Calculations with PW91 in PySCF 2.15.1 give the densities of states near the Fermi level of the 12 crystals that contain silicon listed here. Before these calculations, the structures were relaxed with a different method, PBEsol. Mean atomic masses are given for reference. They follow from the chemical formulas and are not results of the calculations.

```
crystal    structure  mean atomic mass (u)  DOS within 0.2 eV of the Fermi level (states/eV per atom)
Nb2V2SiGe       P4mm                  64.7                                                       0.52
PdSi           P2_13                  67.3                                                       0.31
SiGe4Sn3       P-43m                  84.3                                                       0.02
W2Si3Ge         Amm2                  87.4                                                       0.12
Hf2V2SiGe       P4mm                  93.3                                                       0.43
WSiGe           C2/m                  94.9                                                       0.17
SiPbAs2          R3m                  96.3                                                       0.43
Ta3SiGe4       P-43m                 107.7                                                       0.67
PtSi           P2_13                 111.6                                                       0.22
SiPbSb2          R3m                 119.7                                                       0.40
Pt2SiGe       Pmn2_1                 122.7                                                       0.23
SiPbBi2          R3m                 163.3                                                       0.39
```

The density of states near the Fermi level ranges from 0.02 states/eV per atom for SiGe4Sn3 to 0.67 states/eV per atom for Ta3SiGe4. There is no obvious connection here between the density of states near the Fermi level and the mean atomic mass. The series SiPbAs2 0.43 states/eV per atom, SiPbSb2 0.40 states/eV per atom, SiPbBi2 0.39 states/eV per atom differs only in one element, taken from successive rows of the same group. The density of states near the Fermi level falls with each step.